VASP 6.6.1 calculations with PBEsol gave the effective electron mass, volume per atom, effective hole mass and band gap of the 17 crystals that contain scandium in the table.

```
crystal,electron mass (mₑ),volume per atom (Å³),hole mass (mₑ),band gap (eV)
ScTaGe2O6 (Amm2),0.55,13.23,0.80,2.84
LaYSc2O6 (P4/mmm),0.58,12.82,0.69,2.49
LaMgScO4 (P4/nmm),0.73,12.06,1.97,2.13
ScAlCuAgS4 (I-4),1.41,20.39,1.22,1.54
Y2ScAl5N8 (P1),0.39,10.48,0.51,1.28
LaSc2SbO6 (R32),0.45,12.87,1.62,1.11
Sc3AlGa3N7 (Cm),0.42,10.13,0.44,1.06
ScAl4Ga2InP8 (Pm),0.60,21.52,0.38,1.02
Sc3GaInN5 (Cm),0.46,11.15,0.48,0.99
ScPbSe2I (I-4m2),0.24,33.76,2.28,0.88
Y2ScAl2InN6 (C2/m),0.36,11.58,0.37,0.86
ScAl2In3N6 (P3m1),0.17,13.57,0.55,0.78
YSc2Ga3N6 (P3m1),0.39,10.81,0.62,0.69
YSc4In2N7 (R3m),0.47,12.02,0.40,0.68
ScAl2InSb4 (Pmm2),0.58,31.99,0.31,0.66
Y2Sc2InN5 (R3m),0.33,12.69,0.41,0.52
Y6ScInN8 (P2/m),0.21,13.69,0.42,0.40
```

The volume per atom is largest for ScPbSe2I (33.76 Å³) and smallest for Sc3AlGa3N7 (10.13 Å³). No consistent trend links effective electron mass and volume per atom in these data. Averaged over the 9 crystals that contain nitrogen, the volume per atom is 11.79 Å³, against 19.83 Å³ for the rest.

With PBEsol, calculated band gaps usually come out smaller than in experiment. Such calculations cannot tell whether all of these crystals can be prepared. Some of them are known only on paper.